# Calculated mean nearest-neighbour distance and surface energy for a set of films with (100) faces

The table lists mean nearest-neighbour distance and surface energy for 10 films with (100) faces, calculated at the PET-OMAD-S level with UPET 0.3.1.

```
crystal          crystal structure    film  mean nearest-neighbour distance (Å)  surface energy (J/m²)
Au3Pd(100)                  I4/mmm   6.1 Å                               2.8047                   1.43
LiAg3(100)                  I4/mmm   6.0 Å                               2.7547                   0.99
Ag2PdSn(100)                  Pmmn   4.7 Å                               2.7100                   0.89
BiAs(100)                     C2/m   7.2 Å                               2.6947                   0.23
TaNb(100)                   P2_1/m   5.6 Å                               2.6858                   2.67
Li2Bi2Se3S(100)               Imm2   5.6 Å                               2.6039                   0.16
TaAs2(100)                    C2/m   8.1 Å                               2.5974                   1.56
NaAg2SbS4(100)               I-42m  15.2 Å                               2.4335                   0.31
Mg2SeS(100)                   Pmmn   3.8 Å                               2.4103                   0.64
NbCrN(100)                  P4/nmm   6.0 Å                               1.9923                   3.04
```

The mean nearest-neighbour distance is largest for Au3Pd(100), at 2.8047 Å, and smallest for NbCrN(100), at 1.9923 Å. Across the table, the mean nearest-neighbour distance gives little indication of the surface energy. The mean nearest-neighbour distance barely separates BiAs(100) (2.6947 Å) from TaNb(100) (2.6858 Å), whereas the surface energy does: 0.23 J/m² against 2.67 J/m².